**Calculated band gaps of crystals that contain silver**

The following table reports calculated band gaps for 10 crystals that contain silver. The calculations were made with mBJ, and VASP 6.6.1 was used throughout. These calculations start from structures that had been relaxed with PBE. Unlike the other columns, the mean atomic mass requires no calculation, being fixed by the formula.

\begin{tabular}{lrrr}
\hline
crystal & structure & band gap (eV) & mean atomic mass (u) \\
\hline
NaAgCl2 & P4/mmm & 3.4 & 50.44 \\
CrAg6SiO8 & R3 & 1.0 & 53.46 \\
Ag3BO3 & R-3c & 1.7 & 54.63 \\
Cs2GaAgF6 & Fm-3m & 4.8 & 55.74 \\
LiTa2AgO6 & R3 & 2.7 & 57.27 \\
TaNbAg2O6 & R3 & 2.1 & 58.56 \\
AgReO4 & I4\_1/a & 2.8 & 59.68 \\
LuAgF4 & R-3m & 5.0 & 59.81 \\
CuAgCl2 & P4/mmm & 1.2 & 60.58 \\
LuAgSO & I-4m2 & 1.1 & 82.72 \\
\hline
\end{tabular}

Of the crystals in the table, LuAgF4 has the largest band gap, at 5.0 eV, and CrAg6SiO8 the smallest, at 1.0 eV. The values of the mean atomic mass and those of the band gap vary independently of one another, as far as this table shows. Taking separately the 6 crystals that contain oxygen, one obtains a mean band gap of 1.9 eV. The remaining crystals give 3.6 eV.